Density of states near the Fermi level and maximum atomic spin moment across point defects in crystals that contain phosphorus

I ran LDA calculations in VASP on 6 point defects in crystals that contain phosphorus, and the table below collects their density of states near the Fermi level and maximum atomic spin moment. Structures had been relaxed with PBEsol prior to these runs.

```
crystal    crystal structure                                                                     defect  DOS within 0.4 eV of the Fermi level (states/eV per atom)  max. spin moment of an atom (μB)
Li2Fe2AsP               Cmm2  Fe-on-P antisite, +1% biaxial strain in the (110) plane, cell of 24 atoms                                                       0.67                               2.5
MnNiP                  P-62m                                                                   16.7% Pt                                                       0.70                               2.2
Mn2CoNiP2             P2_1/m                                                                     25% Fe                                                       0.76                               2.2
CsMn2P2               I4/mmm                                                 Ba-doped, cell of 25 atoms                                                       0.80                               1.7
BaMn2P2               I4/mmm                                                 Se-doped, cell of 25 atoms                                                       0.85                               1.3
SrMn2P2                P-3m1                                               Mn vacancy, cell of 29 atoms                                                       0.89                               1.6
```

The Fe-on-P antisite in Li2Fe2AsP has the largest maximum atomic spin moment here (2.5 μB), while Se-doped BaMn2P2 has the smallest (1.3 μB). The maximum atomic spin moment and the density of states near the Fermi level tend to move in opposite directions in this table. I note an exception in the Mn vacancy in SrMn2P2 and Se-doped BaMn2P2. The maximum atomic spin moment is 1.6 μB for the Mn vacancy in SrMn2P2 and 1.3 μB for Se-doped BaMn2P2, and the density of states near the Fermi level is 0.89 states/eV per atom and 0.85 states/eV per atom, so the density of states near the Fermi level of the Mn vacancy in SrMn2P2 is higher.